Maximum shift of a host atom, defect formation energy and outward shift of the neighbours of point defects in crystals that contain aluminium

I ran PBEsol calculations in VASP on 9 point defects in crystals that contain aluminium to get their maximum shift of a host atom, defect formation energy and outward shift of the neighbours. The table gives the results.

| crystal | crystal structure | defect | max. shift of a host atom (Å) | defect formation energy (eV) | mean outward shift of neighbours (Å) |
|---|---|---|---|---|---|
| MgAlInO4 | R3m | In-on-Mg antisite, cell of 28 atoms | 0.1 | 4.3 | 0.097 |
| AlIn7Sb2As6 | Pm | In vacancy (site 1 of 7), cell of 31 atoms | 0.5 | 2.9 | -0.342 |
| TiAl6W | C2/m | Ti-on-Al antisite (next to 8 Al, 1 Ti and 3 W), cell of 24 atoms | 0.0 | 0.8 | -0.012 |
| Nb12Al3In | Pmmm | Nb vacancy (site 4 of 5), cell of 31 atoms | 0.1 | 2.1 | -0.024 |
| Al2SbAs | P-4m2 | As vacancy, cell of 31 atoms | 0.5 | 3.6 | -0.338 |
| Al4SbAs3 | P3m1 | Al vacancy (site 1 of 4), cell of 31 atoms | 0.2 | 3.3 | -0.163 |
| Al3Ga2AsP4 | R3m | Ga-on-P antisite (site 3 of 4), cell of 30 atoms | 0.1 | 3.5 | 0.087 |
| Eu2Al3Ga | R-3m | Ga-on-Al antisite, cell of 24 atoms | 0.0 | -0.2 | 0.010 |
| Al2CoRh | P4/mmm | Rh-on-Co antisite, cell of 32 atoms | 0.0 | -0.8 | 0.042 |

- Of all entries, the In-on-Mg antisite in MgAlInO4 comes out with the highest defect formation energy (4.3 eV), while the Rh-on-Co antisite in Al2CoRh has the lowest (-0.8 eV).
- On the whole, the maximum shift of a host atom is larger where the defect formation energy is higher.
- Compare the In-on-Mg antisite in MgAlInO4 with the In vacancy in AlIn7Sb2As6: the first has the higher defect formation energy (4.3 eV against 2.9 eV) and still the smaller maximum shift of a host atom (0.1 Å against 0.5 Å).
- Mean defect formation energy: 3.3 eV over the 4 crystals that contain arsenic, 1.2 eV over the rest.

The defects are neutral, and their energies are for atoms exchanged with the pure elements.